Calculated values (MACE-MPA-0+D3(BJ), MACE) of the mean nearest-neighbour distance and formation energy are tabulated for 20 crystals that contain oxygen.

```
crystal            structure  mean nearest-neighbour distance (Å)  formation energy (eV/atom)
TiSi3O8                P-3m1                                1.651                      -2.941
Na2CO3              P6_3/mmc                                1.697                      -1.927
HfSiO4                    P2                                1.717                      -3.209
Mg2SiGeO6                 R3                                1.856                      -2.680
Zn4SiSnO8              F-43m                                1.894                      -1.851
TiGeO4                Pmn2_1                                1.919                      -2.547
LiTaO3                  Cmcm                                1.920                      -2.696
Hf3GeO8                   Cm                                1.940                      -3.176
HfTi3O8                 Immm                                1.961                      -3.335
Mg2Zn5O7                 R3m                                1.985                      -1.928
MgHfO3                  P4mm                                2.013                      -3.065
YSc2AlO6               P-6m2                                2.022                      -3.409
Zr3GeO8                P-4m2                                2.023                      -3.007
Sc2Zn2CdO6               R3m                                2.032                      -2.410
Zr2HfSnO8                I-4                                2.047                      -3.172
HfSnO4                 P-4m2                                2.054                      -2.757
CsLaAu4O8                I-4                                2.119                      -1.085
BaCaHfTiO6             F-43m                                2.155                      -3.421
SrSnO3      cubic perovskite                                2.211                      -2.469
Ba2ZrHfO6              Fm-3m                                2.269                      -3.545
```

In this set, the formation energy and the mean nearest-neighbour distance appear unrelated. The mean nearest-neighbour distance of Ba2ZrHfO6, 2.269 Å, is the largest mean nearest-neighbour distance in the table. At the other end stands TiSi3O8 with 1.651 Å.